Crystals of space group P312 that contain oxygen and their calculated band gap, lattice parameter a and density

Using VASP 6.6.1 with r2SCAN, the band gap, lattice parameter a and density were calculated for 11 crystals of space group P312 that contain oxygen, and the results are collected below.

```
crystal	band gap (eV)	a (Å)	density (g/cm³)
Ag5SnPbO6	0.000	5.868	8.326
PbSbAsO6	2.652	5.114	6.718
CaSbAsO6	3.837	5.059	4.918
CaHfMoO6	2.981	5.290	5.704
SrMoSnO6	2.378	5.338	5.075
TiSnO4	3.989	5.848	2.596
HfGeO4	5.063	5.987	3.477
HgSbAsO6	1.136	5.095	7.316
Zr6CO	0.000	5.691	6.411
HfCdMoO6	2.490	5.287	6.983
KMgNiIO6	2.474	5.184	3.811
```

As a rule, though not without exception, the crystals with a larger band gap show a lower density. The tendency does not hold for PbSbAsO6 compared with SrMoSnO6. Although the band gap of PbSbAsO6 is larger, 2.652 eV as opposed to 2.378 eV, its density of 6.718 g/cm³ is higher than the 5.075 g/cm³ of SrMoSnO6.

A further exception concerns CaHfMoO6 and KMgNiIO6. CaHfMoO6 has the larger band gap (2.981 eV against 2.474 eV), yet its density (5.704 g/cm³) is higher than that of KMgNiIO6 (3.811 g/cm³). HfCdMoO6 and KMgNiIO6 have nearly the same band gap (2.490 eV and 2.474 eV) but clearly different values of density (6.983 g/cm³ and 3.811 g/cm³).